Overview of band gap and effective electron mass in crystals that contain calcium

This table collects calculated band gap and effective electron mass for 7 crystals that contain calcium. The calculations used rSCAN and were carried out in GPAW. Geometries come from a prior relaxation with PBEsol. Mean atomic masses are taken from the chemical formulas, not from the calculations.

```
crystal,band gap (eV),mean atomic mass (u),electron mass (mₑ)
Ca2SeS (P4/mmm),2.56,47.80,0.4
CaAl2Se4 (I-4),3.54,58.56,0.3
CaS (rock salt),2.73,36.07,0.4
SrCaPI (Pmm2),1.07,71.39,0.4
CaSe (rock salt),2.43,59.52,0.4
Ca2HfSnO6 (P4/mmm),3.67,47.34,0.3
CaMgO2 (R-3m),5.03,24.10,0.7
```

The band gap mostly decreases as the mean atomic mass increases, with some exceptions. CaAl2Se4 is an exception to this: its mean atomic mass is higher than that of Ca2SeS (58.56 u against 47.80 u), yet its band gap is larger (3.54 eV against 2.56 eV). At 5.03 eV, the band gap of CaMgO2 is the largest in the set. The band gap of SrCaPI, 1.07 eV, is the smallest.